For 17 single layers, the ionisation energy, band gap and electron affinity were computed at the PBEsol level with the unnamed plane-wave code. The values are given in the table.

| crystal | ionisation energy (eV) | band gap (eV) | electron affinity (eV) |
|---|---|---|---|
| Ga2Sb4Te9 | 4.690 | 0.15 | 4.5 |
| ThTe3 | 5.540 | 0.57 | 5.0 |
| Bi4Sb2Te7S2 | 5.266 | 0.66 | 4.6 |
| ZrPtSnSe6 | 5.677 | 0.69 | 5.0 |
| BiSbTe3 | 5.147 | 0.73 | 4.4 |
| Bi5SbTe9 | 5.258 | 0.84 | 4.4 |
| Hf3SeS5 | 6.011 | 0.86 | 5.1 |
| ZrHf2SeS5 | 6.153 | 0.93 | 5.2 |
| ZnGa2S4 | 5.223 | 1.19 | 4.0 |
| NiHgCl4 | 6.726 | 1.19 | 5.5 |
| CrBr3 | 6.104 | 1.55 | 4.6 |
| AlHS2 | 5.384 | 1.87 | 3.5 |
| SnO2 | 8.396 | 2.79 | 5.6 |
| PbTiO3 | 4.843 | 2.87 | 2.0 |
| Cd2PbBr6 | 6.851 | 3.31 | 3.5 |
| MgH2O2 | 4.474 | 3.35 | 1.1 |
| MgTiO3 | 5.191 | 3.54 | 1.7 |

- Of the crystals listed, SnO2 had the largest electron affinity (5.6 eV) and MgH2O2 the smallest (1.1 eV).
- The data showed a general tendency for the electron affinity to be larger where the ionisation energy was higher.
- The comparison of Cd2PbBr6 with ThTe3 ran counter to this: an ionisation energy of 6.851 eV against 5.540 eV came with an electron affinity of 3.5 eV against 5.0 eV, so the electron affinity of Cd2PbBr6 was smaller.
- The trend was likewise not followed by AlHS2 relative to Ga2Sb4Te9. The ionisation energy was 5.384 eV for AlHS2 and 4.690 eV for Ga2Sb4Te9, while the electron affinity was 3.5 eV for AlHS2 and 4.5 eV for Ga2Sb4Te9, so a higher ionisation energy was paired with an electron affinity that was smaller.